**Crystals of space group P3m1 compared by maximum zone-centre phonon frequency without LO shift and volume per atom**

The table below lists the maximum zone-centre phonon frequency without LO shift and volume per atom of 9 crystals of space group P3m1, calculated with MACE-MPA-0 in MACE. The mean atomic mass in the table is not a result of the calculations but follows directly from the formula.

```
crystal       mean atomic mass (u)  max. phonon at Γ, no LO shift (cm⁻¹)  volume per atom (Å³)
Ga2InAsN2                    59.53                                 542.8                 16.69
CaLiLaHf3O9                  57.69                                 825.1                 14.08
Hg5PbSe6                    140.33                                 151.8                 32.60
Sc2AlGaSb4                   84.21                                 257.8                 32.93
NiAuSnSb                    124.03                                 190.9                 20.66
TiVCN                        31.21                                 657.5                  9.22
Hg4SeS3                     122.19                                 257.8                 28.08
LaNdO3                       66.23                                 433.4                 16.07
Cu2Ag2Au3Sn2                130.13                                 143.0                 17.99
```

On the whole, crystals with a larger volume per atom also tend to have a higher mean atomic mass, although the trend is not without exceptions. Looking closely, Sc2AlGaSb4 and Cu2Ag2Au3Sn2 do not fit the pattern. The volume per atom is 32.93 Å³ for Sc2AlGaSb4 and 17.99 Å³ for Cu2Ag2Au3Sn2, while the mean atomic mass is 84.21 u for Sc2AlGaSb4 and 130.13 u for Cu2Ag2Au3Sn2, so the mean atomic mass of Sc2AlGaSb4 is lower. Although the volume per atom of Hg5PbSe6, 32.60 Å³, is close to that of Sc2AlGaSb4, 32.93 Å³, the mean atomic mass of the two is clearly different: 140.33 u against 84.21 u. Of the crystals in the table, Sc2AlGaSb4 has the largest volume per atom, 32.93 Å³, and TiVCN the smallest, 9.22 Å³.